Calculated mean nearest-neighbour distance and band gap (method AM05, code Quantum ESPRESSO) are tabulated for 7 crystals that contain aluminium.

| crystal | structure | mean nearest-neighbour distance (Å) | band gap (eV) |
|---|---|---|---|
| Al3Rh | R-3m | 2.601 | 0.00 |
| NbMn2Al | Heusler | 2.564 | 0.00 |
| Sc3AlN4 | Pmmm | 2.156 | 0.21 |
| Al2CO | R-3m | 1.958 | 0.59 |
| ScAlO3 | R3c | 1.918 | 4.78 |
| Al2O3 | R-3c | 1.864 | 6.06 |
| LiAlO2 | R-3m | 1.969 | 6.24 |

Al3Rh marks the upper end of the mean nearest-neighbour distance range with 2.601 Å, and Al2O3 the lower end with 1.864 Å. Across the table, the band gap largely falls as the mean nearest-neighbour distance rises. LiAlO2 has a larger mean nearest-neighbour distance than ScAlO3, 1.969 Å against 1.918 Å, but a larger band gap, 6.24 eV against 4.78 eV. This runs against the trend. The mean nearest-neighbour distance of Al2CO (1.958 Å) is close to that of LiAlO2 (1.969 Å). Their band gaps, 0.59 eV and 6.24 eV, are not.